I calculated the maximum shift of a host atom and defect formation energy of 8 aluminium vacancies in crystals that contain arsenic with PET-OMat-S, using UPET 0.3.1, and put the results in the table below.

<table>
<tr><th>crystal</th><th>crystal structure</th><th>defect</th><th>max. shift of a host atom (Å)</th><th>defect formation energy (eV)</th></tr>
<tr><td>Ca2Al3As3</td><td>P4mm</td><td>Al vacancy (10-fold site), cell of 31 atoms</td><td>0.85</td><td>0.0</td></tr>
<tr><td>AlGa2InAs4</td><td>Pm</td><td>Al vacancy, cell of 31 atoms</td><td>0.58</td><td>3.2</td></tr>
<tr><td>AlIn3As2P2</td><td>Pm</td><td>Al vacancy, cell of 31 atoms</td><td>0.41</td><td>4.1</td></tr>
<tr><td>Al5As3P2</td><td>R3m</td><td>Al vacancy (site 3 of 5), cell of 69 atoms</td><td>0.39</td><td>4.5</td></tr>
<tr><td>Al3Ga3SbAs5</td><td>P3m1</td><td>Al vacancy (site 2 of 3), cell of 35 atoms</td><td>0.31</td><td>3.5</td></tr>
<tr><td>Al4As3P</td><td>Amm2</td><td>Al vacancy (next to 4 As), cell of 63 atoms</td><td>0.30</td><td>3.8</td></tr>
<tr><td>Al2AsP</td><td>R3m</td><td>Al vacancy (next to 1 As and 3 P), cell of 27 atoms</td><td>0.14</td><td>4.9</td></tr>
<tr><td>Al8As5P3</td><td>R3m</td><td>Al vacancy (site 3 of 8), cell of 47 atoms</td><td>0.12</td><td>4.9</td></tr>
</table>

I get a mean defect formation energy of 4.4 eV for the 5 crystals that contain phosphorus and 2.2 eV for all others. In general, the maximum shift of a host atom goes down as the defect formation energy goes up. Where the defect formation energy is higher, the maximum shift of a host atom tends to be smaller. It doesn't hold for every pair. For the Al vacancy in AlIn3As2P2 I get a defect formation energy of 4.1 eV and a maximum shift of a host atom of 0.41 Å, for the Al vacancy in Al3Ga3SbAs5 a defect formation energy of 3.5 eV and a maximum shift of a host atom of 0.31 Å, so the Al vacancy in AlIn3As2P2 has the higher defect formation energy but its maximum shift of a host atom is larger. Another exception is the Al vacancy in Al5As3P2: its defect formation energy is higher than that of the Al vacancy in Al4As3P (4.5 eV against 3.8 eV), yet its maximum shift of a host atom is larger (0.39 Å against 0.30 Å). The defect energies are for neutral defects, with atoms exchanged with the pure elements.